# Crystals of space group P6_3/mmc that contain carbon: density of states near the Fermi level and lattice parameter a

Below are 12 crystals of space group P6_3/mmc that contain carbon with their density of states near the Fermi level and lattice parameter a. All values are calculated: PBE, run in VASP 6.6.1.

| crystal | DOS within 0.2 eV of the Fermi level (states/eV per atom) | a (Å) |
|---|---|---|
| Ti2CdC | 0.636 | 3.103 |
| Ti2GaC | 0.343 | 3.079 |
| Ti2GeC | 0.422 | 3.091 |
| Ta2InC | 0.424 | 3.172 |
| TiNb2C | 1.177 | 3.091 |
| ZrNb2C | 1.052 | 3.137 |
| Ga2GeC | 0.222 | 3.210 |
| Nb2GaC | 0.446 | 3.160 |
| Ta2GaC | 0.397 | 3.126 |
| Nb2RuC | 0.648 | 3.074 |
| Ti2SnC | 0.472 | 3.177 |
| Nb2SnC | 0.451 | 3.265 |

The density of states near the Fermi level is highest for TiNb2C, with 1.177 states/eV per atom, and lowest for Ga2GeC, with 0.222 states/eV per atom. In this table the lattice parameter a does not follow the density of states near the Fermi level in any clear way. Mean density of states near the Fermi level: 0.755 states/eV per atom for the 5 crystals that contain niobium, 0.417 states/eV per atom for the rest.